### Mean nearest-neighbour distance and surface energy in a set of films with (100) faces that contain nickel

Listed here are 8 films with (100) faces that contain nickel together with their mean nearest-neighbour distance and surface energy. The values come from EAM calculations run in LAMMPS.

<table>
<tr><th>crystal</th><th>crystal structure</th><th>film</th><th>mean nearest-neighbour distance (Å)</th><th>surface energy (J/m²)</th></tr>
<tr><td>Ni2Au(100)</td><td>C2/m</td><td>6.5 Å</td><td>2.533</td><td>1.1</td></tr>
<tr><td>FeNi3(100)</td><td>Pmmn</td><td>6.1 Å</td><td>2.427</td><td>1.6</td></tr>
<tr><td>Al2Ni(100)</td><td>C2/m</td><td>18.9 Å</td><td>2.507</td><td>1.6</td></tr>
<tr><td>Fe3Co2Ni(100)</td><td>Cmmm</td><td>7.8 Å</td><td>2.435</td><td>1.7</td></tr>
<tr><td>FeNi4Pd2(100)</td><td>C2/m</td><td>8.5 Å</td><td>2.505</td><td>1.8</td></tr>
<tr><td>Fe4Ni(100)</td><td>C2/m</td><td>11.5 Å</td><td>2.417</td><td>1.9</td></tr>
<tr><td>FeCoNi(100)</td><td>I4mm</td><td>4.9 Å</td><td>2.404</td><td>2.0</td></tr>
<tr><td>Al2CoNi(100)</td><td>P2_1</td><td>4.6 Å</td><td>2.403</td><td>2.6</td></tr>
</table>

As a rule, the surface energy is lower where the mean nearest-neighbour distance is larger, though the trend is not strict. Compare FeNi4Pd2(100) with FeNi3(100): the mean nearest-neighbour distance is 2.505 Å for FeNi4Pd2(100) and 2.427 Å for FeNi3(100), so FeNi4Pd2(100) has the larger mean nearest-neighbour distance. Its surface energy, however, is higher, 1.8 J/m² against 1.6 J/m².